For 10 crystals of space group P2/m, density of states near the Fermi level and net spin moment per atom were calculated with LAK in VASP 6.6.1. The table sums up what came out. We did not relax the structures in this step. That had already been done with PBEsol. Unlike the other columns, mean atomic mass follows from the chemical formula alone.

```
crystal   mean atomic mass (u)  DOS within 0.2 eV of the Fermi level (states/eV per atom)  net moment per atom (μB)
MnCrB8                    19.3                                                       0.09                     0.078
MnWB8                     32.5                                                       0.10                     0.074
MnReS4                    61.6                                                       0.27                     0.163
MnCoAs4                   68.9                                                       0.32                     0.351
MnFe3Ni4                  57.2                                                       0.52                     1.827
CoNi2Pt                   92.8                                                       0.54                     0.968
Fe4Ni5Pt                  71.2                                                       0.55                     1.568
FeNi2Pt                   92.1                                                       0.60                     1.277
CoNi2Cu                   60.0                                                       0.66                     0.819
CoNiRu2                   79.9                                                       0.81                     1.345
```

In most cases a larger net spin moment per atom goes along with a higher density of states near the Fermi level. MnFe3Ni4 and CoNi2Cu are a case where it does not hold. MnFe3Ni4 has 1.827 μB for net spin moment per atom and CoNi2Cu has 0.819 μB, yet the density of states near the Fermi level of MnFe3Ni4 is lower, at 0.52 states/eV per atom against 0.66 states/eV per atom. The net spin moment per atom is largest for MnFe3Ni4, at 1.827 μB, and smallest for MnWB8, at 0.074 μB. The 6 crystals that contain nickel have a mean net spin moment per atom of 1.301 μB, against 0.166 μB for the rest.